### Table: change in volume per atom and distance to the site's neighbours for point defects in crystals that contain antimony

This page gives calculated change in volume per atom and distance to the site's neighbours for 12 point defects in crystals that contain antimony. The calculations were done in UPET at the PET-OMAD-S level.

\begin{tabular}{lrrrr}
\hline
crystal & crystal structure & defect & change in volume (\%) & mean distance to neighbours (Å) \\
\hline
Nb3Sb & P4\_2/mmc & 16.7\% Ti, −1.6\% biaxial strain in the (001) plane & -0.831 & 3.008 \\
Ag3Sb & Pmm2 & 8.33\% Zn, −0.5\% biaxial strain in the (001) plane & 0.178 & 2.981 \\
Ti2SbP & P6\_3/mmc & 12.5\% Cd & 0.018 & 2.857 \\
Cu2Sb & P4/nmm & 12.5\% Pb & 0.693 & 2.816 \\
AlGaIn2Sb4 & P-42m & 12.5\% Mg & -0.245 & 2.767 \\
Al2In3SbAs4 & Cm & Pb-doped, cell of 30 atoms & 0.984 & 2.747 \\
In6SbP5 & Cm & Sn-doped, cell of 36 atoms & 1.809 & 2.724 \\
GaInSb2 & P3m1 & 12.5\% Se & -0.730 & 2.708 \\
AlGaIn2SbAs3 & Pmm2 & Sn-doped, cell of 32 atoms & 0.194 & 2.675 \\
Al2GaSb3 & Imm2 & Se-doped, cell of 30 atoms & -1.138 & 2.609 \\
AlGa3Sb2P2 & Cm & Sn-doped, cell of 32 atoms & -0.046 & 2.589 \\
B2SbAs & P-4m2 & Sn-doped, cell of 32 atoms & -0.094 & 2.233 \\
\hline
\end{tabular}

Sorting by distance to the site's neighbours does not bring the change in volume per atom into any recognisable order. AlGaIn2Sb4 with 12.5% Mg and Pb-doped Al2In3SbAs4 are a good example that a similar distance to the site's neighbours does not mean a similar change in volume per atom: 2.767 Å and 2.747 Å, but −0.245 % and 0.984 %.